**Calculated surface energy and mean nearest-neighbour distance of films with (11-20) faces**

For 11 films with (11-20) faces, I calculated the surface energy and mean nearest-neighbour distance with SevenNet-0, using SevenNet. The values are collected below.

| crystal | crystal structure | film | surface energy (J/m²) | mean nearest-neighbour distance (Å) |
|---|---|---|---|---|
| KGdS2(11-20) | R-3m | 6.1 Å | 0.7 | 2.824 |
| Ga3In2Sb5(11-20) | R3m | 4.4 Å | 0.3 | 2.694 |
| CaSi2(11-20) | R-3m | 3.8 Å | 0.8 | 2.583 |
| FePd(11-20) | R-3m | 9.5 Å | 1.9 | 2.526 |
| FeNiPt(11-20) | P3m1 | 4.0 Å | 1.9 | 2.387 |
| Co3Ge2(11-20) | P-6m2 | 5.9 Å | 1.2 | 2.351 |
| BaHfO2(11-20) | R3m | 7.3 Å | -0.1 | 2.131 |
| HfWC(11-20) | P3m1 | 6.2 Å | 2.5 | 2.099 |
| AlInO3(11-20) | R3c | 5.2 Å | 1.0 | 1.928 |
| CoPtO2(11-20) | R-3m | 7.0 Å | 0.6 | 1.910 |
| GaBN2(11-20) | P3m1 | 5.7 Å | -0.1 | 1.564 |

Comparing the mean nearest-neighbour distance with the surface energy across the table, no consistent relation emerges.